## Density of states near the Fermi level, substitution energy and distance to the site's neighbours of point defects in crystals that contain carbon

Data: density of states near the Fermi level, substitution energy and distance to the site's neighbours of 11 point defects in crystals that contain carbon, each value calculated in VASP 6.6.1 with PBEsol.

| crystal | crystal structure | defect | DOS within 0.4 eV of the Fermi level (states/eV per atom) | substitution energy (eV) | mean distance to neighbours (Å) |
|---|---|---|---|---|---|
| Zr3TaAl2C2 | P3m1 | N-doped, cell of 32 atoms | 0.36 | -2.379 | 2.2458 |
| CdSiTeC | R3m | Al-doped, cell of 28 atoms | 0.20 | -1.929 | 1.9994 |
| VC | rock salt | N-doped, cell of 32 atoms | 0.54 | -1.458 | 2.1078 |
| SnC | R-3m | Li-doped, cell of 28 atoms | 0.17 | -0.537 | 2.2397 |
| TaNbC | P3m1 | Sc-doped, cell of 27 atoms | 0.44 | 0.469 | 2.2528 |
| Hf4CN3 | Pm-3m | B-doped, cell of 32 atoms | 0.26 | 0.694 | 2.2785 |
| Nb2CS | P6_3/mmc | P-doped, cell of 32 atoms | 0.49 | 0.760 | 2.4397 |
| HfTiCN | R3m | Ta-doped, cell of 28 atoms | 0.29 | 0.907 | 2.2060 |
| TaSi3Ge2C2 | Cm | Sb-doped, cell of 24 atoms | 0.21 | 2.151 | 2.1396 |
| HfNb3C4 | R-3m | Cr-doped, cell of 32 atoms | 0.35 | 2.166 | 2.1781 |
| Hf2Nb2CN3 | Pm | Bi-doped, cell of 32 atoms | 0.27 | 6.611 | 2.3741 |

Highest value of density of states near the Fermi level: N-doped VC, 0.54 states/eV per atom. Lowest value: Li-doped SnC, 0.17 states/eV per atom. The distance to the site's neighbours does not follow the density of states near the Fermi level in any evident way in this table. The defects are neutral, and their energies refer to atoms exchanged with the pure elements.